This table holds calculated minimum direct gaps for 10 crystals of space group Pm. The calculations used LDA and were run in VASP. For the structures, I used the result of a relaxation with PBE+D3(BJ) done before these runs. I did not calculate the mean atomic mass. It comes directly from the chemical formula.

```
crystal     minimum direct gap (eV)  mean atomic mass (u)
As4Se3SI4                     1.094                  89.7
Ir2Br3Cl3                     1.078                  91.3
CdGeI4                        2.034                 115.4
W3MoTe3Se5                    0.774                 118.8
Sb4Se3SI4                     1.289                 105.3
Sn4Se3S5                      0.891                  72.7
Bi4Se3SI4                     1.407                 134.4
Sb2Br3Cl3                     2.820                  73.7
W2SeS3                        1.503                  90.5
SnPb3O4                       1.526                 100.5
```

At the top of the minimum direct gap range is Sb2Br3Cl3 with 2.820 eV, and at the bottom is W3MoTe3Se5 with 0.774 eV. In this table, the mean atomic mass and the minimum direct gap show no clear relation. Along As4Se3SI4 1.094 eV, Sb4Se3SI4 1.289 eV, Bi4Se3SI4 1.407 eV, where one element moves down its group, the minimum direct gap rises step by step. Averaged over the 6 crystals that contain selenium, the minimum direct gap is 1.160 eV. For the rest it is 1.865 eV.